The density and mean nearest-neighbour distance given here for 10 crystals of space group P2_1/m came from EAM calculations run in LAMMPS 22 Jul 2025. The mean atomic mass was worked out from the formula and was not part of the computed results.

| crystal | mean atomic mass (u) | density (g/cm³) | mean nearest-neighbour distance (Å) |
|---|---|---|---|
| TaW | 182 | 18.0 | 2.742 |
| TiW | 116 | 11.4 | 2.738 |
| W3Mo | 162 | 16.9 | 2.735 |
| WMo | 140 | 14.7 | 2.731 |
| TiMo | 72 | 7.2 | 2.713 |
| CoNiPd2Pt2 | 120 | 14.8 | 2.603 |
| CuAg | 86 | 9.8 | 2.596 |
| Ti4CoNiCu2 | 55 | 6.2 | 2.580 |
| Co5AgPd | 73 | 9.5 | 2.529 |
| Co2NiPd | 71 | 9.6 | 2.515 |

In most pairs of crystals, the one with the larger mean nearest-neighbour distance also had the higher mean atomic mass. Not every pair followed it. TiW had a larger mean nearest-neighbour distance than WMo (2.738 Å against 2.731 Å), but a mean atomic mass of 116 u, which was lower than the 140 u of WMo. Likewise, TiMo had a larger mean nearest-neighbour distance than CuAg, 2.713 Å compared with 2.596 Å. Its mean atomic mass, at 72 u, was nevertheless lower than the 86 u recorded for CuAg.